Below are 14 films that contain carbon. Their mean nearest-neighbour distance and surface energy were calculated with PET-OMAD-S. The program was UPET.

\begin{tabular}{lrrrr}
\hline
crystal & crystal structure & film & mean nearest-neighbour distance (Å) & surface energy (J/m²) \\
\hline
SiPbC2(11-20) & R3m & 5.1 Å & 1.86 & 1.0 \\
Ta2C(11-20) & CdI2 type & 7.7 Å & 2.12 & 3.6 \\
Hf4CN2(100) & I-4m2 & 11.3 Å & 2.20 & 1.6 \\
Rb2PdC2(11-20) & P-3m1 & 10.7 Å & 2.07 & 0.3 \\
Nb6C5(110) & C2/m & 9.0 Å & 2.09 & 2.8 \\
Si3GeSn2C4(11-20) & P3m1 & 6.9 Å & 1.97 & 1.3 \\
SiGe6C(11-20) & P3m1 & 7.6 Å & 2.24 & 0.8 \\
Ti2Mo2CN(100) & I-4m2 & 8.4 Å & 2.01 & 2.1 \\
Nb2CN(100) & Imm2 & 9.0 Å & 2.14 & 2.8 \\
Nb4CN(010) & P2\_1/m & 4.7 Å & 2.06 & 2.8 \\
Zr2HfCN2(010) & Imm2 & 9.1 Å & 2.21 & 1.5 \\
CaMgC2N4(010) & C2/m & 3.4 Å & 1.46 & 0.5 \\
Ti4Al2CN(11-20) & P-3m1 & 7.6 Å & 2.19 & 2.5 \\
HfTaNbC3(010) & Imm2 & 9.0 Å & 2.17 & 1.7 \\
\hline
\end{tabular}

SiGe6C(11-20) has the largest mean nearest-neighbour distance, with 2.24 Å. CaMgC2N4(010) has the smallest, with 1.46 Å. Sort the crystals by mean nearest-neighbour distance. The surface energy then follows no clear trend.